Calculations with PBEsol+D3 in SIESTA 5.4.2 gave the bulk modulus, shear modulus, effective hole mass and effective electron mass listed here for 9 crystals that contain selenium.

| crystal | bulk modulus (GPa) | shear modulus (GPa) | hole mass (mₑ) | electron mass (mₑ) |
|---|---|---|---|---|
| Mg2HgTe2Se (I-4m2) | 43 | 11 | 0.259 | 0.100 |
| InSe (P6_3/mmc) | 32 | 15 | 0.095 | 0.059 |
| ZnCdSe2 (P3m1) | 63 | 17 | 0.243 | 0.078 |
| Al2TeSe (R3m) | 32 | 18 | 0.307 | 0.379 |
| Cd5TeSe2S2 (I-4m2) | 64 | 13 | 0.214 | 0.076 |
| Mg4SeO3 (Pm-3m) | 109 | 83 | 0.613 | 0.245 |
| Al4Se3S (P3m1) | 37 | 21 | 0.411 | 0.673 |
| MgZnSe2 (R3m) | 59 | 18 | 0.328 | 0.130 |
| AlGaTl2Se4 (I-42m) | 38 | 20 | 0.468 | 0.300 |

On the whole, the effective hole mass rose with the effective electron mass, though not in every case. Al2TeSe and Mg4SeO3 went against this. Al2TeSe had the larger effective electron mass, 0.379 mₑ against 0.245 mₑ, but its effective hole mass, 0.307 mₑ, was smaller than the 0.613 mₑ of Mg4SeO3. At the top of the range in effective electron mass stood Al4Se3S with 0.673 mₑ, and at the bottom InSe with 0.059 mₑ. For the crystals that contain aluminium, 3 in all, the mean effective electron mass came to 0.451 mₑ. The others averaged 0.115 mₑ.